## Table of density of states near the Fermi level and maximum atomic spin moment for films that contain iron

The table lists the density of states near the Fermi level and maximum atomic spin moment of 6 films that contain iron. All values were calculated with PBEsol in GPAW. Before these calculations, all structures were relaxed with LDA.

| crystal | crystal structure | film | DOS within 0.2 eV of the Fermi level (states/eV per atom) | max. spin moment of an atom (μB) |
|---|---|---|---|---|
| TiFe2Co3(110) | – | 12 Å, Ti at the surface | 0.917 | 2.582 |
| FeCoNi(100) | – | 12 Å, Co at the surface | 1.273 | 1.999 |
| Fe2CoNi2Pt(100) | – | 12 Å, Pt at the surface | 1.125 | 2.234 |
| AlFe2Co3(110) | – | 12 Å, Al at the surface | 0.685 | 2.595 |
| TiFeCoRe(110) | P4mm | 8.3 Å | 1.274 | 1.331 |
| MnFe2Si(110) | Heusler | 5.8 Å | 1.101 | 2.406 |

Without exception, the crystal placed first by maximum atomic spin moment was placed last by density of states near the Fermi level, and so on through the table. The largest maximum atomic spin moment in the table belonged to AlFe2Co3(110) (2.595 μB), the smallest to TiFeCoRe(110) (1.331 μB).